### Table of effective electron mass and volume per atom for crystals of space group I4_1/amd that contain oxygen

Here are 6 crystals of space group I4_1/amd that contain oxygen with their effective electron mass and volume per atom. Every value comes from a TPSS calculation run in VASP.

```
crystal	electron mass (mₑ)	volume per atom (Å³)
LiAlO2	0.43	7.87
LiGaO2	0.33	8.80
LiInO2	0.28	10.99
LiYO2	0.47	12.74
CaCrO4	1.46	14.09
CaMoO4	1.27	15.32
```

There is a clear tendency here for a larger effective electron mass to come with a larger volume per atom. Not every crystal fits. LiAlO2 has an effective electron mass of 0.43 mₑ and LiInO2 one of 0.28 mₑ, so the effective electron mass of LiAlO2 is larger. Yet the volume per atom of LiAlO2 is smaller: 7.87 Å³ against 10.99 Å³. CaCrO4 has the largest effective electron mass in the table, at 1.46 mₑ, and LiInO2 the smallest, at 0.28 mₑ.